Density and volume per atom of crystals that contain tungsten

For 10 crystals that contain tungsten, we calculated the density and volume per atom with SevenNet-0, running SevenNet 0.13.0. Here is what came out. The mean atomic mass is not a calculated result. It follows directly from the formula.

```json
[
  {"crystal": "Ti3WSi8", "structure": "Amm2", "density (g/cm³)": 5.33, "volume per atom (Å³)": 14.3, "mean atomic mass (u)": 46},
  {"crystal": "ZnWO4", "structure": "P2/c", "density (g/cm³)": 7.50, "volume per atom (Å³)": 11.6, "mean atomic mass (u)": 52},
  {"crystal": "W3MoSi7Ge", "structure": "Imm2", "density (g/cm³)": 9.12, "volume per atom (Å³)": 13.9, "mean atomic mass (u)": 76},
  {"crystal": "Hf2Ta3WC6", "structure": "Cm", "density (g/cm³)": 13.96, "volume per atom (Å³)": 11.5, "mean atomic mass (u)": 96},
  {"crystal": "HfW3Mo2N6", "structure": "P-3m1", "density (g/cm³)": 13.28, "volume per atom (Å³)": 10.5, "mean atomic mass (u)": 84},
  {"crystal": "WMoO6", "structure": "P2_1", "density (g/cm³)": 5.39, "volume per atom (Å³)": 14.5, "mean atomic mass (u)": 47},
  {"crystal": "LiNbWO6", "structure": "R3", "density (g/cm³)": 5.69, "volume per atom (Å³)": 12.3, "mean atomic mass (u)": 42},
  {"crystal": "NbWO5", "structure": "Amm2", "density (g/cm³)": 5.93, "volume per atom (Å³)": 14.3, "mean atomic mass (u)": 51},
  {"crystal": "Sr2CuWO6", "structure": "Fm-3m", "density (g/cm³)": 6.66, "volume per atom (Å³)": 12.9, "mean atomic mass (u)": 52},
  {"crystal": "VWSi2Ge2", "structure": "P4/mmm", "density (g/cm³)": 8.57, "volume per atom (Å³)": 14.1, "mean atomic mass (u)": 73}
]
```

As a rough rule here, the larger the volume per atom, the lower the density. The trend does not hold for VWSi2Ge2 compared with LiNbWO6. With 14.1 Å³ against 12.3 Å³, VWSi2Ge2 has the larger volume per atom, but its density of 8.57 g/cm³ is higher than that of LiNbWO6, which is 5.69 g/cm³.

Why is VWSi2Ge2 denser than LiNbWO6 when it has more volume per atom? Its atoms are heavier, at 73 u on average compared with 42 u. Density is mean atomic mass over volume per atom, so the heavier atoms settle the matter. Splitting the table, we find a mean volume per atom of 14.1 Å³ for the 3 crystals that contain silicon and 12.5 Å³ for the others. WMoO6 comes out on top for volume per atom with 14.5 Å³, while HfW3Mo2N6 sits at the bottom with 10.5 Å³. With a volume per atom of 11.6 Å³ for ZnWO4 and 11.5 Å³ for Hf2Ta3WC6, the two are close, yet the density is 7.50 g/cm³ for ZnWO4 and 13.96 g/cm³ for Hf2Ta3WC6. Calculations of this kind don't show whether all of these crystals can be made, and some of them exist only on paper.